## Table of maximum atomic spin moment and maximum gap near the Fermi level for point defects in crystals that contain silicon

The maximum atomic spin moment and maximum gap near the Fermi level given here for 6 point defects in crystals that contain silicon come from PBEsol calculations in GPAW. Structures had been relaxed with r2SCAN before these calculations.

```
crystal   crystal structure                                               defect  max. spin moment of an atom (μB)  max. gap near the Fermi level (eV)
TiSiC2                  R3m                           As-doped, cell of 48 atoms                             0.106                                0.45
SnSiO4                 Cmmm                                              6.25% N                             0.315                                0.93
Si3Ge3N8                 R3  N vacancy (next to 1 Ge and 2 Si), cell of 27 atoms                             0.192                                1.14
MgSiO3                 Cmcm                                               25% Bi                             0.280                                3.35
Si2GeO6                  C2                                               25% Ga                             0.143                                4.27
SiO2                  I-42d                            F-doped, cell of 24 atoms                             0.163                                4.71
```

No clear link between maximum gap near the Fermi level and maximum atomic spin moment appears here.